# Ionisation energy and minimum direct gap of films with (100) faces

The table below lists the ionisation energy and minimum direct gap of 8 films with (100) faces, as calculated with LDA in PySCF. Structural relaxation was carried out beforehand, with PBEsol.

```
crystal         crystal structure    film  ionisation energy (eV)  minimum direct gap (eV)
Ge2SnPb(100)               Pmn2_1   4.4 Å                    4.87                     0.36
Si4C(100)                   I-4m2   3.5 Å                    4.75                     0.43
GePbSeS(100)               Pmn2_1  10.2 Å                    4.81                     0.73
PbTe(100)               NiAs type   8.9 Å                    4.75                     0.88
Al5As4P(100)                 Imm2   8.0 Å                    5.70                     1.21
In2SeS(100)                Pmn2_1   4.0 Å                    5.69                     1.29
Al2InAsP2(100)               Imm2   8.0 Å                    5.71                     1.54
CdHgS2(100)                Pmn2_1   6.2 Å                    6.07                     1.63
```

On the whole, the crystals with the larger minimum direct gap are also those with the higher ionisation energy. An exception is PbTe(100). Its minimum direct gap of 0.88 eV exceeds the 0.36 eV of Ge2SnPb(100), but its ionisation energy, 4.75 eV, is lower than that of Ge2SnPb(100), 4.87 eV. For the 3 crystals that contain lead, the minimum direct gap averages 0.66 eV, against 1.22 eV for the other crystals. The minimum direct gap ranges from 0.36 eV for Ge2SnPb(100) to 1.63 eV for CdHgS2(100).